## Calculated band gap, ionisation energy and electron affinity for films that contain oxygen

The table lists the band gap, ionisation energy and electron affinity of 10 films that contain oxygen, calculated with HISS in the unnamed code. The crystal structures come from an earlier relaxation with r2SCAN.

| crystal | crystal structure | film | band gap (eV) | ionisation energy (eV) | electron affinity (eV) |
|---|---|---|---|---|---|
| Sr2FeO3(010) | Immm | 7.6 Å | 2.7 | 3.927 | 1.2 |
| Ba3IrO6(010) | C2/m | 6.0 Å | 2.8 | 5.133 | 2.3 |
| V2O5(100) | Pmmn | 3.5 Å | 4.8 | 9.539 | 4.7 |
| BiVO4(101) | I4_1/a | 4.7 Å | 5.1 | 8.044 | 2.9 |
| BaSrCa2Sb2O(100) | I4mm | 9.6 Å | 0.7 | 2.796 | 2.1 |
| Mg4NiO5(100) | C2/m | 8.6 Å | 0.9 | 4.414 | 3.5 |
| SiO2(101) | P4_12_12 | 4.1 Å | 8.4 | 10.312 | 1.9 |
| Cu2O(311) | Pn-3m | 3.8 Å | 1.9 | 5.823 | 3.9 |
| NiAsO4(110) | I4_1md | 13.2 Å | 2.0 | 9.330 | 7.3 |
| AuO(110) | P2_1/c | 7.8 Å | 1.0 | 7.436 | 6.5 |

Crystals with a higher ionisation energy mostly have a larger band gap as well. The trend fails for AuO(110) against Sr2FeO3(010): AuO(110) leads in ionisation energy (7.436 eV against 3.927 eV), but its band gap is smaller (1.0 eV against 2.7 eV). At 10.312 eV, the ionisation energy of SiO2(101) is the highest in the set. BaSrCa2Sb2O(100) has the lowest, 2.796 eV.